The volume per atom and density of crystals that contain iron

Using PBE in the unnamed code, we calculated the volume per atom and density of 14 crystals that contain iron, and the results are collected in the table below. The mean atomic mass needs no calculation of this kind, as it follows from the formula alone.

| crystal | structure | volume per atom (Å³) | mean atomic mass (u) | density (g/cm³) |
|---|---|---|---|---|
| Fe2Pt | P6_3/mmc | 13.57 | 102.26 | 12.51 |
| Fe2PbO | P4/nmm | 15.15 | 83.72 | 9.18 |
| FeMo | rock salt | 14.21 | 75.90 | 8.87 |
| Fe2Rh | P6/mmm | 12.13 | 71.53 | 9.79 |
| FeCo4 | P6_3/mmc | 11.07 | 58.32 | 8.74 |
| Fe3Co2 | P-6m2 | 11.58 | 57.08 | 8.19 |
| Na3FeSb | Pm-3m | 40.65 | 49.31 | 2.01 |
| AlFe3B | Pm-3m | 10.79 | 41.07 | 6.32 |
| FeS2 | Pnnm | 13.57 | 39.99 | 4.90 |
| MnFe2N2 | P-3m1 | 8.80 | 38.93 | 7.34 |
| Ga3FeO6 | R3 | 10.19 | 36.10 | 5.89 |
| FeO | C2/m | 10.92 | 35.92 | 5.46 |
| Fe2O3 | corundum | 8.76 | 31.94 | 6.06 |
| FeO2 | P6/mmm | 9.23 | 29.28 | 5.27 |

- No crystal in the table has a volume per atom above that of Na3FeSb, which comes to 40.65 Å³, and none falls below that of Fe2O3, at 8.76 Å³.
- Where the mean atomic mass is higher, the volume per atom is usually larger as well.
- The trend is not without exceptions. The mean atomic mass of Fe2Pt is higher than that of Na3FeSb, 102.26 u compared with 49.31 u, but the volume per atom of Fe2Pt is smaller: 13.57 Å³ against 40.65 Å³.